Films that contain tellurium: calculated net spin moment per atom and work function

The table lists the net spin moment per atom and work function of 10 films that contain tellurium, calculated with PBEsol in the unnamed plane-wave code.

\begin{tabular}{lrrrr}
\hline
crystal & crystal structure & film & net moment per atom (μB) & work function (eV) \\
\hline
Mn2TeSe(11-20) & R3m & 8.5 Å & 2.45 & 4.824 \\
Ba2TiMnTeSe5(10-10) & – & 12 Å, Te at the surface & 0.28 & 4.135 \\
MnCoTeC(100) & Pmn2\_1 & 7.4 Å & 0.59 & 4.410 \\
FeCoTe2(100) & Imm2 & 9.8 Å & 0.41 & 4.574 \\
CrIn2TeO8(010) & Cmmm & 10.3 Å & 0.17 & 6.097 \\
Mn4P3Te(100) & – & 10 Å, Te at the surface & 1.00 & 4.496 \\
Cr2Te3(11-20) & R-3 & 6.8 Å & 1.20 & 4.912 \\
Mn3Te2Se4(001) & – & 9 Å, Te at the surface & 1.01 & 4.590 \\
Cr3Te4(110) & C2/m & 11.2 Å & 1.43 & 4.721 \\
CrTe(11-20) & NiAs type & 4.0 Å & 1.71 & 4.165 \\
\hline
\end{tabular}

Mn2TeSe(11-20) has the largest net spin moment per atom in the table (2.45 μB), and CrIn2TeO8(010) the smallest net spin moment per atom (0.17 μB). Within the present data, the work function gives no clear indication of the net spin moment per atom.